# Cadmium vacancies: outward shift of the neighbours, defect formation energy and maximum gap near the Fermi level

Calculations with PBEsol in the unnamed plane-wave code gave the outward shift of the neighbours, defect formation energy and maximum gap near the Fermi level of the 6 cadmium vacancies listed here.

```json
[
  {"crystal": "MgCd5S6", "crystal structure": "P3m1", "defect": "Cd vacancy (site 5 of 5), cell of 47 atoms", "mean outward shift of neighbours (Å)": -0.115, "defect formation energy (eV)": 4.199, "max. gap near the Fermi level (eV)": 1.295},
  {"crystal": "Cd3SeS2", "crystal structure": "Cm", "defect": "Cd vacancy (site 5 of 6), cell of 35 atoms", "mean outward shift of neighbours (Å)": -0.143, "defect formation energy (eV)": 3.751, "max. gap near the Fermi level (eV)": 0.957},
  {"crystal": "Zn3Cd4SeS6", "crystal structure": "R3m", "defect": "Cd vacancy (site 1 of 4), cell of 41 atoms", "mean outward shift of neighbours (Å)": -0.216, "defect formation energy (eV)": 3.696, "max. gap near the Fermi level (eV)": 0.825},
  {"crystal": "Zn3Cd2Se4S", "crystal structure": "R3m", "defect": "Cd vacancy (next to 4 Se), cell of 29 atoms", "mean outward shift of neighbours (Å)": -0.288, "defect formation energy (eV)": 2.852, "max. gap near the Fermi level (eV)": 0.789},
  {"crystal": "Cd2AsP3", "crystal structure": "C2", "defect": "Cd vacancy, cell of 23 atoms", "mean outward shift of neighbours (Å)": -0.010, "defect formation energy (eV)": 2.396, "max. gap near the Fermi level (eV)": 0.660},
  {"crystal": "Zn2Cd5Se6S", "crystal structure": "R3m", "defect": "Cd vacancy (site 5 of 5), cell of 41 atoms", "mean outward shift of neighbours (Å)": -0.265, "defect formation energy (eV)": 3.147, "max. gap near the Fermi level (eV)": 0.447}
]
```

As a tendency, the defect formation energy was higher for crystals with a larger maximum gap near the Fermi level. One exception was the Cd vacancy in Zn3Cd2Se4S: its maximum gap near the Fermi level was larger than that of the Cd vacancy in Zn2Cd5Se6S (0.789 eV against 0.447 eV), yet its defect formation energy was lower (2.852 eV against 3.147 eV). Of all entries, the defect formation energy of the Cd vacancy in MgCd5S6 was highest (4.199 eV), and that of the Cd vacancy in Cd2AsP3 was lowest (2.396 eV).